# Density of states near the Fermi level and net spin moment per atom across films that contain carbon

Take 10 films that contain carbon. Their density of states near the Fermi level and net spin moment per atom were worked out with PBEsol in VASP 6.6.1, and that is what the table shows.

| crystal | crystal structure | film | DOS within 0.2 eV of the Fermi level (states/eV per atom) | net moment per atom (μB) |
|---|---|---|---|---|
| Fe2C(001) | Pnnm | 7.0 Å | 0.88 | 1.147 |
| MnCoTeC(100) | Pmn2_1 | 4.4 Å | 0.83 | 0.578 |
| Co2C(001) | Pnnm | 4.3 Å | 1.21 | 0.468 |
| ThFe2SiC(100) | Cmcm | 7.7 Å | 0.85 | 0.261 |
| Zr3MnCo2B3C3(100) | – | 10 Å, Mn at the surface | 0.51 | 0.229 |
| Ti3V10Cr2C10(11-20) | – | 7 Å, Cr at the surface | 0.73 | 0.142 |
| NbCrC(100) | P4/nmm | 6.2 Å | 0.70 | 0.136 |
| Zr3FeCo2B3C3(100) | – | 10 Å, Fe at the surface | 0.56 | 0.136 |
| TiCrCN(11-20) | R3m | 8.9 Å | 0.56 | 0.100 |
| Co3B2C(010) | – | 11 Å, C at the surface | 0.64 | 0.032 |

Looking across the table, a higher density of states near the Fermi level tends to come with a larger net spin moment per atom. An exception is Co3B2C(010): its density of states near the Fermi level is higher than that of Zr3MnCo2B3C3(100) (0.64 states/eV per atom against 0.51 states/eV per atom), yet its net spin moment per atom is smaller (0.032 μB against 0.229 μB).